# Calculated band gaps for crystals of space group Cm

We calculated band gaps for 10 crystals of space group Cm. The method was PBE0@PBE and the program was GPAW. The results are collected in the table below. These results rest on structures relaxed with rev-vdW-DF2, which is another method than the one used here. The mean atomic mass follows from the formula alone. No calculation of the crystal is needed for it.

| crystal | band gap (eV) | mean atomic mass (u) |
|---|---|---|
| GeBiSbSe4 | 0.75 | 102.75 |
| Ge4TeSe2S | 1.57 | 76.02 |
| Ge6Sn2Se7S | 1.64 | 78.63 |
| WMoTe4 | 1.86 | 131.70 |
| Ge4TeSeS2 | 1.89 | 70.15 |
| Ge6Sn2SeS7 | 2.00 | 61.04 |
| GeSn3O4 | 2.77 | 61.59 |
| Sn3PbO4 | 2.79 | 78.42 |
| ZnSnO2 | 3.02 | 54.02 |
| Mg2GeSnO4 | 3.56 | 37.99 |

Mg2GeSnO4 has the largest band gap in the table, 3.56 eV. At the other end, GeBiSbSe4 has the smallest band gap, 0.75 eV. Compare the columns for mean atomic mass and band gap. Where the mean atomic mass is higher, the band gap is mostly smaller. Not every pair fits. Compare WMoTe4 (mean atomic mass 131.70 u, band gap 1.86 eV) with Ge4TeSe2S (mean atomic mass 76.02 u, band gap 1.57 eV). The mean atomic mass is higher for WMoTe4, and yet the band gap is larger. Ge6Sn2Se7S has a mean atomic mass of 78.63 u and Sn3PbO4 one of 78.42 u, so the two are nearly equal in this respect. Their band gap tells a different story: 1.64 eV for Ge6Sn2Se7S, 2.79 eV for Sn3PbO4. It helps to look at a subset. Among the crystals, 4 contain oxygen. Their mean band gap is 3.04 eV, against 1.62 eV for the remaining ones.